This table reports calculated band gaps for 15 crystals that contain selenium. The calculations used HSE06 in VASP 6.6.1. Geometries were taken from a prior relaxation with PBEsol. Unlike the other quantities, the mean atomic mass is obtained from the formula rather than from the calculations.

```
crystal	structure	band gap (eV)	mean atomic mass (u)
Hg5Te2Se2S	R3m	0.00	144.82
CuAg2AsSe4	Ama2	0.00	83.76
PdAsSe	P2_13	0.00	86.77
Hg4TeSeS2	P3m1	0.00	134.13
Ga2TeSe	Ima2	0.22	86.50
ZnHg3Se4	P3m1	0.30	122.88
LiSbSe2	P3m1	0.65	71.66
Sc2Ge2Te3Se2	Cm	0.82	86.21
MgHgTeSe	Pmm2	1.24	107.87
NaSbSeO	R3m	1.96	59.93
Mg4TeSeS2	R3m	2.18	45.99
Mg3TeSe2	P3m1	2.56	59.74
La2Se2O	P2_1/c	3.00	90.35
K7NaSe4	P-43m	3.02	51.05
Mg2SeS	P6_3mc	3.80	39.91
```

The data show a tendency for the mean atomic mass to be lower in crystals whose band gap is larger. The tendency does not hold for MgHgTeSe relative to CuAg2AsSe4: with 1.24 eV against 0.00 eV, MgHgTeSe has the larger band gap, but its mean atomic mass of 107.87 u is higher than that of CuAg2AsSe4, 83.76 u. The 4 crystals that contain magnesium have a mean band gap of 2.44 eV, the others one of 0.91 eV.